**Crystals that contain indium: maximum zone-centre phonon frequency without LO shift and elastic constant C33**

The maximum zone-centre phonon frequency without LO shift and elastic constant C33 shown here were obtained from PET-OMAD-S calculations in UPET for 12 crystals that contain indium.

\begin{tabular}{lrrr}
\hline
crystal & structure & max. phonon at Γ, no LO shift (cm⁻¹) & C33 (GPa) \\
\hline
TiIn & P4/mmm & 229 & 143 \\
Al2Ga3InN6 & R3 & 715 & 335 \\
In7SbAs6 & I-4m2 & 220 & 70 \\
InAlN2 & R3m & 712 & 336 \\
Y2Sc2InN5 & I4/mmm & 643 & 343 \\
Nb8In & I4/mmm & 197 & 197 \\
In4As3P & R3m & 309 & 104 \\
Al2InB3N6 & P3m1 & 1216 & 617 \\
InCuSn & P4mm & 124 & 65 \\
Al3In3P2N4 & P3m1 & 734 & 215 \\
Sr2Zn4InTl & R-3m & 162 & 64 \\
InAgO2 & P6\_3/mmc & 640 & 305 \\
\hline
\end{tabular}

Of all the crystals in the table, Al2InB3N6 had the highest elastic constant C33 (617 GPa), and Sr2Zn4InTl had the lowest elastic constant C33 (64 GPa). Crystals with a higher maximum zone-centre phonon frequency without LO shift tended to have a higher elastic constant C33 as well. Al3In3P2N4 and Y2Sc2InN5 went against this. With 734 cm⁻¹, Al3In3P2N4 had a higher maximum zone-centre phonon frequency without LO shift than Y2Sc2InN5, which had 643 cm⁻¹. Even so, the elastic constant C33 of Al3In3P2N4, 215 GPa, was lower than that of Y2Sc2InN5, 343 GPa. Whether each of these crystals can be made was not shown by these calculations, and a few of them exist only on paper.